# Crystals that contain hafnium: minimum direct gaps

The minimum direct gaps shown here for 8 crystals that contain hafnium were not measured but calculated, with HSE06 as implemented in VASP 6.6.1. The calculations used structures that had previously been relaxed with PBE. The column for the mean atomic mass was determined by the formula of each compound, not by the calculations.

```
crystal,structure,minimum direct gap (eV),mean atomic mass (u)
Sr2HfTiO6,P4mm,3.72,50
ZrHf3O8,C222,5.90,63
KLaHf2O6,P4/mmm,5.18,63
HfTi3O8,P-4m2,3.62,38
Hf3TiS8,P-4m2,1.22,70
Zr2HfSnO8,I-42m,5.35,51
HfTiO4,P-4m2,3.92,48
HfSiO4,R-3m,5.33,45
```

No clear relation between the mean atomic mass and the minimum direct gap was evident in this table. Among these crystals, Hf3TiS8 had the smallest minimum direct gap (1.22 eV) and ZrHf3O8 the largest (5.90 eV). Averaged over the 4 crystals that contain titanium, the minimum direct gap was 3.12 eV, compared with 5.44 eV for the remaining crystals.